# Crystals that contain manganese compared by band gap and net spin moment per atom

The table lists the band gap and net spin moment per atom of 9 crystals that contain manganese, calculated with SCAN in VASP 6.6.1. Before these calculations, the structures were relaxed with PBEsol. The mean atomic mass is fixed by the formula and is not an output of the calculations. These results say nothing about whether every crystal listed can actually be made. Some of them exist only on paper.

| crystal | structure | mean atomic mass (u) | band gap (eV) | net moment per atom (μB) |
|---|---|---|---|---|
| MnCoP4 | P2/m | 39.6 | 0.0 | 0.15 |
| MnSe2 | Pa-3 | 71.0 | 0.0 | 0.98 |
| Mn6GeSnC2 | P4/mmm | 54.5 | 0.0 | 1.22 |
| MnFe2Ni | P2/m | 56.3 | 0.0 | 2.23 |
| MnCdTeSe | R3m | 93.5 | 0.7 | 1.25 |
| MnSbSe2I | C2/m | 92.3 | 0.8 | 1.00 |
| TiMnO3 | R-3 | 30.2 | 1.7 | 0.00 |
| ZrMnO3 | R-3 | 38.8 | 2.7 | 0.00 |
| CsMnF3 | cubic perovskite | 49.0 | 4.4 | 0.00 |

On the whole, the band gap is smaller where the net spin moment per atom is larger. Compare MnCdTeSe with MnCoP4: the net spin moment per atom is 1.25 μB and 0.15 μB respectively, so MnCdTeSe has the larger net spin moment per atom, yet its band gap is larger (0.7 eV against 0.0 eV).